Calculations with PBEsol in GPAW 26.7.0 gave the volume per atom and band gap listed here. The table holds 16 crystals that contain rubidium.

| crystal | structure | volume per atom (Å³) | band gap (eV) |
|---|---|---|---|
| CsRbPt3S4 | Fmm2 | 25.6 | 1.443 |
| RbCl3 | I4/mmm | 25.8 | 0.000 |
| Rb2LiRhCl6 | P-3m1 | 24.8 | 1.599 |
| RbKSe3 | Cm | 30.6 | 0.625 |
| Rb2PtH4 | I4/mmm | 20.2 | 2.475 |
| Rb2MoAsP | Immm | 28.3 | 0.000 |
| RbB3C5 | Amm2 | 14.8 | 0.000 |
| CsRbSnI6 | P4_2/mmc | 42.3 | 0.000 |
| RbAuO2 | Cmcm | 21.7 | 1.454 |
| Rb5PBr2 | P4/mmm | 59.0 | 0.567 |
| Rb2Hg7 | P-3m1 | 29.1 | 0.000 |
| RbSn2AsBr2 | P-6m2 | 31.0 | 0.000 |
| RbO | rock salt | 21.8 | 0.000 |
| CsRbAu2O4 | Amm2 | 23.2 | 1.405 |
| Rb2GaAuF6 | Fm-3m | 16.6 | 0.529 |
| RbKCu6S4 | Cm | 17.7 | 0.431 |

Knowing the volume per atom of a crystal here does not help to guess its band gap. Compare CsRbPt3S4 and RbCl3. The volume per atom is almost equal (25.6 Å³, 25.8 Å³). The band gap is not (1.443 eV, 0.000 eV).